### Films that contain indium and their mean nearest-neighbour distance and surface energy

We calculated the mean nearest-neighbour distance and surface energy of 12 films that contain indium at the PET-MAD-S 1.6 level with UPET. The values are listed in the table below.

```
crystal	crystal structure	film	mean nearest-neighbour distance (Å)	surface energy (J/m²)
In2TeSe(11-20)	R-3m	6.4 Å	2.910	0.353
AlGaInBSb4(010)	Cm	4.3 Å	2.435	0.394
In3Sb2As(11-20)	P3m1	6.8 Å	2.725	0.503
In4AsP3(010)	Cm	4.2 Å	2.503	0.526
Ca2In(010)	Pnma	5.3 Å	3.275	0.606
Ga2InAsP2(010)	Imm2	8.0 Å	2.405	0.722
AlIn4As3P2(100)	I-4m2	6.3 Å	2.531	0.735
AlIn2AsP2(11-20)	P3m1	6.2 Å	2.453	0.735
AlGaInP3(11-20)	P3m1	7.9 Å	2.366	0.801
ScAl2In3N6(010)	C2/m	9.4 Å	2.033	2.302
TiNbInC(11-20)	P-6m2	6.3 Å	2.288	2.332
Sc4InN5(100)	C2/m	13.8 Å	2.138	3.492
```

In most cases, a crystal whose mean nearest-neighbour distance is larger has a surface energy that is lower. Ca2In(010) and AlGaInBSb4(010) depart from this trend: Ca2In(010) has the larger mean nearest-neighbour distance (3.275 Å against 2.435 Å), yet its surface energy is higher (0.606 J/m² against 0.394 J/m²). Across the table, the mean nearest-neighbour distance is largest for Ca2In(010) (3.275 Å) and smallest for ScAl2In3N6(010) (2.033 Å).